# Mean nearest-neighbour distance, density of states near the Fermi level and formation energy across crystals that contain tantalum

Calculated values of mean nearest-neighbour distance, density of states near the Fermi level and formation energy for 10 crystals that contain tantalum follow. All runs used PBE in VASP.

| crystal | structure | mean nearest-neighbour distance (Å) | DOS within 0.2 eV of the Fermi level (states/eV per atom) | formation energy (eV/atom) |
|---|---|---|---|---|
| HfTi2TaSi4 | Pmmm | 2.63 | 0.6 | -0.42 |
| Hf3TaC4 | R-3m | 2.29 | 0.2 | -0.95 |
| Ta2S5 | Cmmm | 2.39 | 0.5 | -0.62 |
| ScTaIr6B | F-43m | 2.25 | 0.4 | -0.70 |
| Sr2HfTaO6 | C2/m | 2.15 | 0.2 | -3.12 |
| Ta4CBr | P4mm | 2.51 | 0.8 | -0.04 |
| Ta2IrW | P4/mmm | 2.79 | 0.6 | -0.32 |
| ZrTa2N3 | P-62m | 2.16 | 0.2 | -1.26 |
| TaSeO | Cmmm | 2.24 | 0.5 | -1.47 |
| Ta2Nb3P5 | Amm2 | 2.54 | 0.2 | -0.99 |

The mean nearest-neighbour distance ranges from 2.15 Å for Sr2HfTaO6 to 2.79 Å for Ta2IrW. Mean nearest-neighbour distance and formation energy mostly rise together here. One exception: HfTi2TaSi4 has a larger mean nearest-neighbour distance than Ta4CBr (2.63 Å against 2.51 Å), while its formation energy is lower (-0.42 eV/atom against -0.04 eV/atom). For Sr2HfTaO6 and ZrTa2N3, the mean nearest-neighbour distance is close (2.15 Å, 2.16 Å), while the formation energy is not (-3.12 eV/atom, -1.26 eV/atom).